## Table: mean nearest-neighbour distance and basal-plane Drude plasma energy of crystals of space group P-3m1 that contain silver

Here we look at 11 crystals of space group P-3m1 that contain silver. For each one the table gives mean nearest-neighbour distance and basal-plane Drude plasma energy, calculated with PBE using VASP 6.6.1.

| crystal | mean nearest-neighbour distance (Å) | basal-plane Drude plasma energy (eV) |
|---|---|---|
| CoAg | 2.5630 | 6.7 |
| Ni3Ag2Au | 2.6374 | 4.1 |
| NiAgSn2 | 2.6662 | 6.9 |
| Ga3Ag2 | 2.7042 | 7.6 |
| CuAgSn2 | 2.7255 | 7.8 |
| Li2MgAg3 | 2.7693 | 7.3 |
| LiMg2Ag3 | 2.8241 | 7.9 |
| AgAuSn2 | 2.8567 | 7.5 |
| Mg2CdAg3 | 2.8632 | 7.8 |
| MgCd2Ag3 | 2.8961 | 8.1 |
| CdAg | 2.9437 | 7.7 |

- The highest basal-plane Drude plasma energy in this set belongs to MgCd2Ag3, and the lowest basal-plane Drude plasma energy belongs to Ni3Ag2Au. Their values are 8.1 eV and 4.1 eV.
- Most crystals with a larger mean nearest-neighbour distance also have a higher basal-plane Drude plasma energy. This is a tendency, not a strict rule.
- The tendency does not hold everywhere. Take AgAuSn2 and CuAgSn2. The mean nearest-neighbour distance of AgAuSn2 is 2.8567 Å and that of CuAgSn2 is 2.7255 Å, so AgAuSn2 has the larger mean nearest-neighbour distance. Even so, the basal-plane Drude plasma energy of AgAuSn2 is lower than that of CuAgSn2, 7.5 eV compared with 7.8 eV.